**Crystals of space group P3m1 that contain lead: calculated density and band gap**

Below are calculated values of the density and band gap for 7 crystals of space group P3m1 that contain lead. The method is PBEsol, and the program is Quantum ESPRESSO 7.5.

```
crystal     density (g/cm³)  band gap (eV)
Pb3C5                 9.493          0.000
Ge2SnPb5C4            8.750          0.000
Ge11Pb5               6.798          0.000
Zn3Pb3Te5S            6.108          0.691
CdPbSe2               6.049          0.834
CdPbTe2               6.039          0.685
CdPbS2                5.477          1.075
```

Crystals with a larger band gap mostly have a lower density. There are exceptions. Zn3Pb3Te5S and CdPbTe2 go against this tendency. The band gap of Zn3Pb3Te5S is larger, 0.691 eV against 0.685 eV. Yet its density is higher, 6.108 g/cm³ against 6.039 g/cm³. Consider CdPbS2 1.075 eV, CdPbSe2 0.834 eV, CdPbTe2 0.685 eV. Only one element changes, going down its group. The band gap drops each time. The band gap averages 0.865 eV over the 3 crystals that contain cadmium. Over the rest it averages 0.173 eV.

With PBEsol, band gaps usually come out smaller than in measurement.